The table lists effective electron mass and elastic constant C12 for 8 crystals of space group Fm-3m, calculated with PBEsol in Quantum ESPRESSO 7.5.

| crystal | electron mass (mₑ) | C12 (GPa) |
|---|---|---|
| Sr2VAlO6 | 1.2 | 122 |
| HfTiPb2O6 | 0.8 | 113 |
| LiRePb2O6 | 0.7 | 90 |
| Cs2SiF6 | 0.5 | 14 |
| Li3Sb | 0.4 | 27 |
| Ba2MgTeO6 | 0.3 | 83 |
| K3Sb | 0.1 | 14 |
| Na3Sb | 0.1 | 21 |

A higher elastic constant C12 tends to go with a larger effective electron mass in this set. Compare Ba2MgTeO6 with Cs2SiF6: elastic constant C12 83 GPa and 14 GPa, effective electron mass 0.3 mₑ and 0.5 mₑ. Here the higher elastic constant C12 comes with the smaller effective electron mass. Mean effective electron mass: 0.2 mₑ for the 3 entries that contain antimony, 0.7 mₑ for the rest.

Not all of these crystals need be possible to make. Calculations like these cannot tell, and some of the crystals exist only on paper.